Covered here: 12 crystals of space group Pnma, each with its density and volume per atom as calculated by WC in SIESTA.

| crystal | density (g/cm³) | volume per atom (Å³) |
|---|---|---|
| PbI2 | 6.96 | 36.67 |
| TiRuSi | 6.86 | 14.28 |
| PbF2 | 8.58 | 15.82 |
| PbBr2 | 6.79 | 29.94 |
| NiSi | 6.05 | 11.92 |
| Ni2Ge | 9.04 | 11.63 |
| TiPtSi | 10.24 | 14.65 |
| MgH2 | 1.78 | 8.20 |
| SnS | 5.24 | 23.89 |
| CuAsS | 4.89 | 19.30 |
| CaCl2 | 2.80 | 21.96 |
| CaTiO3 | 4.07 | 11.10 |

In this set, knowing the density of a crystal says little about its volume per atom. Dividing mean atomic mass by volume per atom gives density. The factor 1.6605 converts u per Å³ into g/cm³. Crystals that contain lead, 3 in all, reach a mean volume per atom of 27.48 Å³. The remaining ones come to 15.21 Å³.